Properties of crystals that contain gallium: volume per atom and density

For 6 crystals that contain gallium, the volume per atom and density were computed with PET-MAD-S 1.6 using UPET 0.3.1, and the results are given in the table. Values of the mean atomic mass come from the chemical formula alone and are not outputs of the calculations.

```
crystal	structure	volume per atom (Å³)	density (g/cm³)	mean atomic mass (u)
Li4GaBSb2	R-3m	17.19	4.247	44
Zr2GaBi	Amm2	22.11	8.659	115
Ga4AsP3	Amm2	20.85	4.448	56
Al4GaP5	I-4m2	20.47	2.697	33
AlGa2Cd3Bi3Te3	Cm	33.67	6.221	126
AlGaTeS2	Imm2	25.84	3.707	58
```

- Crystals with a higher mean atomic mass generally have a larger volume per atom as well.
- The tendency does not hold for Li4GaBSb2 and Al4GaP5: Li4GaBSb2 has the higher mean atomic mass of the two, 44 u against 33 u, but its volume per atom, 17.19 Å³, is smaller than that of Al4GaP5, 20.47 Å³.
- Values of the volume per atom extend from 33.67 Å³ in the case of AlGa2Cd3Bi3Te3 to 17.19 Å³ in the case of Li4GaBSb2.